# Band gap, density, formation energy and volume per atom calculated for crystals that contain magnesium

The band gap, density, formation energy and volume per atom shown here were obtained from LDA calculations in VASP for 12 crystals that contain magnesium.

| crystal | band gap (eV) | density (g/cm³) | formation energy (eV/atom) | volume per atom (Å³) |
|---|---|---|---|---|
| MgCuO2 (I4_1/amd) | 0.00 | 5.5 | -1.921 | 9.1 |
| Mg3Cd4HgTe8 (Pm) | 0.82 | 5.5 | -0.504 | 33.0 |
| MgZnO2 (Imma) | 1.99 | 5.5 | -2.381 | 9.2 |
| MgZnF4 (Cmmm) | 4.84 | 4.3 | -3.163 | 10.8 |
| Mg2Sn (P-62m) | 0.00 | 4.2 | -0.098 | 22.3 |
| Mg5Pb (R32) | 0.00 | 4.0 | -0.042 | 22.5 |
| MgZn4S5 (I-4m2) | 2.29 | 3.8 | -1.011 | 19.3 |
| YMg4In (F-43m) | 0.00 | 3.6 | -0.013 | 23.3 |
| MgTi (R-3m) | 0.00 | 3.4 | 0.196 | 17.9 |
| Mg2SO (I-42d) | 1.12 | 2.4 | -2.090 | 16.7 |
| Na2MgZn (P6_3/mmc) | 0.00 | 2.4 | 0.095 | 23.6 |
| Li6MgCl8 (Fm-3m) | 6.09 | 2.3 | -2.043 | 16.5 |

I found that a higher formation energy usually went together with a larger volume per atom. MgTi and Mg3Cd4HgTe8 went against this. With 0.196 eV/atom, MgTi had a higher formation energy than Mg3Cd4HgTe8, which had -0.504 eV/atom. Even so, the volume per atom of MgTi, 17.9 Å³, was smaller than that of Mg3Cd4HgTe8, 33.0 Å³. The mean volume per atom was 11.7 Å³ for the 3 crystals that contain oxygen and 21.0 Å³ for the remaining ones. Calculations with LDA usually give band gaps below the measured values. Because LDA tends to give slightly smaller volumes than measured, the densities were probably slightly too high.